Below are 16 point defects in crystals that contain arsenic with their maximum shift of a host atom and outward shift of the neighbours, each calculated with PBEsol using Quantum ESPRESSO.

| crystal | crystal structure | defect | max. shift of a host atom (Å) | mean outward shift of neighbours (Å) |
|---|---|---|---|---|
| In5Sb2As3 | R3m | As vacancy (site 3 of 3), cell of 29 atoms | 1.147 | -0.39 |
| Al2In4Sb3As3 | P3m1 | In vacancy (site 3 of 4), cell of 35 atoms | 0.597 | -0.52 |
| Ga3In3As5P | Pmm2 | In vacancy (next to 2 As and 2 P), cell of 23 atoms | 0.579 | -0.39 |
| Ga4In2SbAs5 | P3m1 | As vacancy (site 1 of 5), cell of 35 atoms | 0.575 | -0.29 |
| GaIn4As3P2 | R3m | In vacancy (site 4 of 4), cell of 29 atoms | 0.504 | -0.29 |
| Al3SbAsP | P3m1 | Sb vacancy, cell of 23 atoms | 0.480 | -0.25 |
| Al3SbAs2 | P3m1 | Sb vacancy, cell of 23 atoms | 0.450 | -0.25 |
| In3AsP2 | P3m1 | As vacancy, cell of 23 atoms | 0.343 | -0.19 |
| Ba4As3 | I-43d | As vacancy, cell of 27 atoms | 0.240 | 0.20 |
| In2AsP | Cm | In-on-As antisite (site 3 of 3), cell of 24 atoms | 0.197 | 0.11 |
| Al4SbAs3 | P3m1 | Al vacancy (site 1 of 4), cell of 31 atoms | 0.177 | -0.16 |
| NiRhAs | P4/nmm | As-on-Rh antisite, cell of 24 atoms | 0.157 | 0.04 |
| AlB5As6 | Pm | B vacancy (site 4 of 5), cell of 23 atoms | 0.120 | -0.04 |
| NaZnAs | P4/nmm | As-on-Zn antisite, +2.25% biaxial strain in the (001) plane, cell of 24 atoms | 0.116 | 0.08 |
| GaB5As6 | Pmm2 | B vacancy (site 3 of 3), cell of 23 atoms | 0.064 | 0.01 |
| B3AsP2 | Pmm2 | B vacancy (site 3 of 4), cell of 23 atoms | 0.052 | 0.01 |

The As vacancy in In5Sb2As3 shows the largest maximum shift of a host atom in the table, at 1.147 Å, while the B vacancy in B3AsP2 shows the smallest maximum shift of a host atom, at 0.052 Å. The outward shift of the neighbours and the maximum shift of a host atom mostly run in opposite directions: a larger outward shift of the neighbours usually comes with a smaller maximum shift of a host atom. The As vacancy in Ba4As3 runs against this trend. Its outward shift of the neighbours is larger than that of the B vacancy in GaB5As6 (0.20 Å against 0.01 Å), yet its maximum shift of a host atom is larger (0.240 Å against 0.064 Å). The 7 crystals that contain indium have a mean maximum shift of a host atom of 0.563 Å, the others a mean of 0.206 Å.